For 12 crystals that contain tungsten, we calculated the density of states near the Fermi level, formation energy and volume per atom with PBE, running Quantum ESPRESSO 7.5. Here is what came out.

```
crystal           DOS within 0.2 eV of the Fermi level (states/eV per atom)  formation energy (eV/atom)  volume per atom (Å³)
RbWN2F (P4/mmm)                                                       0.343                     −0.6973                  14.0
TaWN2 (P-3m1)                                                         0.413                     −0.5637                  10.5
TiWC (P3m1)                                                           0.325                     −0.4997                  12.6
TaNbWC3 (I4mm)                                                        0.394                     −0.3575                  11.0
Al3IrW (I4mm)                                                         0.705                     −0.3062                  14.7
TaAl6W (C2/m)                                                         0.405                     −0.2146                  15.6
ZrWMoC2 (R3m)                                                         0.673                     −0.1964                  12.9
AlFe2W (Heusler)                                                      0.807                     −0.1907                  12.5
TiNiRuW (P4mm)                                                        0.940                     −0.1546                  14.3
Ni6WMo (P-6m2)                                                        0.922                     −0.0473                  12.0
TiW2 (I4/mmm)                                                         0.979                     −0.0462                  16.1
PdPtW6 (P4/mmm)                                                       0.772                      0.0948                  15.8
```

As a rough rule here, the higher the density of states near the Fermi level, the higher the formation energy. The trend does not hold for TiNiRuW compared with PdPtW6. With 0.940 states/eV per atom against 0.772 states/eV per atom, TiNiRuW has the higher density of states near the Fermi level, but its formation energy of −0.1546 eV/atom is lower than that of PdPtW6, which is 0.0948 eV/atom. The mean density of states near the Fermi level is 0.404 states/eV per atom among the 3 crystals that contain tantalum and 0.718 states/eV per atom among those that don't. TaWN2 and TaAl6W have almost the same density of states near the Fermi level (0.413 states/eV per atom and 0.405 states/eV per atom), but their formation energy differs clearly, −0.5637 eV/atom against −0.2146 eV/atom. None of the other crystals reaches the density of states near the Fermi level of TiW2, which is 0.979 states/eV per atom, and none goes below that of TiWC, which is 0.325 states/eV per atom. Keep in mind that PBE typically overestimates volumes slightly, and the densities are slightly too low as a result. Keep in mind that these results say nothing about whether every crystal here can actually be made. Some exist only on paper.